Crystals with the zinc-blende structure: band gaps

For 12 crystals with the zinc-blende structure, we calculated the band gaps. The calculations used PBE0 and were carried out in PySCF. A separate method, r2SCAN, was used to relax the structures first. No calculation was needed for the mean atomic mass. The chemical formula fixes it.

```
crystal  band gap (eV)  mean atomic mass (u)
LiBr              6.75                  43.4
AlP               3.04                  29.0
AlAs              2.95                  51.0
ZnSe              2.84                  72.2
CuCl              2.38                  49.5
CuBr              2.10                  71.7
CdTe              1.94                 120.0
CdSe              1.91                  95.7
InP               1.90                  72.9
GaAs              1.82                  72.3
HgS               0.55                 116.3
HgSe              0.00                 139.8
```

At the top of the band gap scale sits LiBr, with 6.75 eV. At the bottom sits HgSe, with 0.00 eV. Look down the table, and a pattern appears. A larger band gap generally goes with a lower mean atomic mass. Compare CdTe with GaAs. The band gap is 1.94 eV for CdTe and 1.82 eV for GaAs. The mean atomic mass is 120.0 u for CdTe and 72.3 u for GaAs. So CdTe has the larger band gap but the higher mean atomic mass.